The table covers 8 crystals that contain molybdenum. Each row gives elastic constant C44 and density as calculated with r2SCAN+rVV10, using the unnamed code.

```json
[
  {"crystal": "AlOs2Mo (Heusler)", "C44 (GPa)": 155.20, "density (g/cm³)": 14.720},
  {"crystal": "AlRu2Mo (Heusler)", "C44 (GPa)": 124.94, "density (g/cm³)": 9.674},
  {"crystal": "W3MoTe8 (P-6m2)", "C44 (GPa)": 18.83, "density (g/cm³)": 8.985},
  {"crystal": "Mo4Te3Se4S (P3m1)", "C44 (GPa)": 15.87, "density (g/cm³)": 6.990},
  {"crystal": "W3MoS8 (P-6m2)", "C44 (GPa)": 15.86, "density (g/cm³)": 6.907},
  {"crystal": "WMoSe4 (P-6m2)", "C44 (GPa)": 15.74, "density (g/cm³)": 7.981},
  {"crystal": "WMo3S8 (P-6m2)", "C44 (GPa)": 15.67, "density (g/cm³)": 5.572},
  {"crystal": "WMoO4 (P-6m2)", "C44 (GPa)": 13.70, "density (g/cm³)": 8.443}
]
```

As a rule, though not a strict one, a crystal with a higher density also has a higher elastic constant C44. Compare WMoO4 with W3MoS8. The density is 8.443 g/cm³ for WMoO4 and 6.907 g/cm³ for W3MoS8. The elastic constant C44 is 13.70 GPa and 15.86 GPa. So WMoO4 has the higher density and yet the lower elastic constant C44. WMoO4 has the lowest elastic constant C44, 13.70 GPa, and AlOs2Mo the highest, 155.20 GPa. Of the crystals in the table, 5 contain tungsten. Their mean elastic constant C44 is 15.96 GPa, against 98.67 GPa for the others.